## Calculated work function and surface energy of films with (001) faces

In this exercise we work with 16 films with (001) faces, whose work function and surface energy were computed at the r2SCAN level in GPAW 26.7.0.

```
crystal       crystal structure    film  work function (eV)  surface energy (J/m²)
TiTa2C3(001)               Immm   4.7 Å                4.14                    4.1
WMo(001)                   Imma  13.3 Å                4.74                    3.2
ZrTi2N3(001)               Immm  18.4 Å                3.21                    3.0
Ru2SiGe(001)               P2_1  14.3 Å                4.58                    2.3
Zr2N(001)                rutile   4.9 Å                3.36                    2.3
CoSi(001)                 P2_13   8.8 Å                4.54                    2.1
TiCu2(001)                 Cmcm   6.5 Å                4.49                    1.8
Zn2C(001)              P4_2/mnm   4.9 Å                4.48                    1.7
TaC(001)              rock salt  11.2 Å                3.55                    1.6
IrSi(001)                 P2_13   9.5 Å                4.71                    1.4
Zr(001)                     fcc   4.5 Å                4.00                    1.3
Ti3CN2(001)              I4/mmm  19.1 Å                2.90                    1.3
CuAg(001)                P2_1/m  17.9 Å                4.32                    1.2
SrSi2(001)               P4_332   6.5 Å                3.39                    0.9
In(001)                  I4/mmm  20.2 Å                4.08                    0.4
CuS2(001)                  Pa-3   8.6 Å                5.28                    0.3
```

Plotted against each other, work function and surface energy would show no clear trend in this table. If only the 3 crystals that contain nitrogen are taken, the mean work function is 3.16 eV. Without them it is 4.33 eV.